### The calculated distance to the site's neighbours and maximum gap near the Fermi level of a set of point defects in crystals that contain boron

Using r2SCAN in the unnamed plane-wave code, we calculated the distance to the site's neighbours and maximum gap near the Fermi level of 13 point defects in crystals that contain boron, and the results are collected in the table below.

```
crystal    crystal structure                                                               defect  mean distance to neighbours (Å)  max. gap near the Fermi level (eV)
BN                         –                                                      11.1% Si, sheet                             1.70                               2.263
InB2N3                Cmc2_1                                           Si-doped, cell of 48 atoms                             1.75                               0.877
B                       R-3m                                                             2.08% Be                             1.84                               0.875
SiB3                    Imma                                            S-doped, cell of 32 atoms                             1.91                               0.872
YAl3B4O12                R32                                           Zn-doped, cell of 40 atoms                             2.03                               5.686
GaB5As6                   Cm                                           Se-doped, cell of 36 atoms                             2.15                               0.456
SrSnB2O6                 R-3                                           Bi-doped, cell of 40 atoms                             2.22                               2.998
AlAg2BS4                 I-4                                           Ga-doped, cell of 40 atoms                             2.26                               2.456
LiGeBO4                  I-4  Hg-doped, −1.2% biaxial strain in the (001) plane, cell of 56 atoms                             2.30                               3.566
Ga3B4P7                I-4m2                                                               25% Al                             2.30                               0.569
CuBSe2                 I-42d                                                             12.5% Bi                             2.33                               1.138
BP                  wurtzite                                                             4.17% Sn                             2.36                               0.990
CuBS2                  I-42d                                           Cd-doped, cell of 40 atoms                             2.46                               1.842
```

The distance to the site's neighbours spans the range from 1.70 Å for BN with 11.1% Si to 2.46 Å for Cd-doped CuBS2. There is no obvious pattern linking the maximum gap near the Fermi level to the distance to the site's neighbours in this set.